Calculated change in volume per atom, maximum gap near the Fermi level and distance to the site's neighbours of point defects in crystals that contain aluminium

Below are 10 point defects in crystals that contain aluminium with their change in volume per atom, maximum gap near the Fermi level and distance to the site's neighbours, all calculated with PBE using VASP.

| crystal | crystal structure | defect | change in volume (%) | max. gap near the Fermi level (eV) | mean distance to neighbours (Å) |
|---|---|---|---|---|---|
| LaYAl2O6 | R32 | Hf-doped, cell of 40 atoms | -1.54 | 4.580 | 2.170 |
| Ga3AlAs4 | Pm | 8.33% Zn | -0.25 | 0.480 | 2.470 |
| AlP | wurtzite | 5.56% S | -0.21 | 1.968 | 2.447 |
| Al7GaAs4P4 | Pmm2 | 12.5% Ge | 0.30 | 1.022 | 2.456 |
| Al2O3 | R-3c | Ga-doped, cell of 40 atoms | 0.95 | 5.425 | 2.002 |
| ScAl3N4 | Pmm2 | Sn-doped, cell of 32 atoms | 2.55 | 2.484 | 2.087 |
| Al3InN4 | Pm-3m | Pb-doped, cell of 32 atoms | 2.97 | 0.701 | 2.216 |
| Al5GaN6 | Cm | Sn-doped, cell of 24 atoms | 4.67 | 2.530 | 2.160 |
| ScAlN2 | R-3m | 7.14% Si | 7.08 | 0.325 | 2.463 |
| Sc2AlN3 | C2/m | 25% Sr | 22.16 | 2.001 | 2.592 |

At 2.592 Å, the distance to the site's neighbours of Sc2AlN3 with 25% Sr is the largest. At 2.002 Å, that of Ga-doped Al2O3 is the smallest. Where the distance to the site's neighbours is larger, the maximum gap near the Fermi level tends to be smaller. An exception: Sc2AlN3 with 25% Sr has a larger distance to the site's neighbours than Pb-doped Al3InN4 (2.592 Å against 2.216 Å), and still its maximum gap near the Fermi level of 2.001 eV is larger than that of Pb-doped Al3InN4, 0.701 eV. Another exception follows from Hf-doped LaYAl2O6 and Sn-doped ScAl3N4. Although Hf-doped LaYAl2O6 has a larger distance to the site's neighbours (2.170 Å, against 2.087 Å for Sn-doped ScAl3N4), its maximum gap near the Fermi level is larger: 4.580 eV against 2.484 eV. Compare Hf-doped LaYAl2O6 (distance to the site's neighbours 2.170 Å, maximum gap near the Fermi level 4.580 eV) with Sn-doped Al5GaN6 (distance to the site's neighbours 2.160 Å, maximum gap near the Fermi level 2.530 eV): close in distance to the site's neighbours, clearly apart in maximum gap near the Fermi level.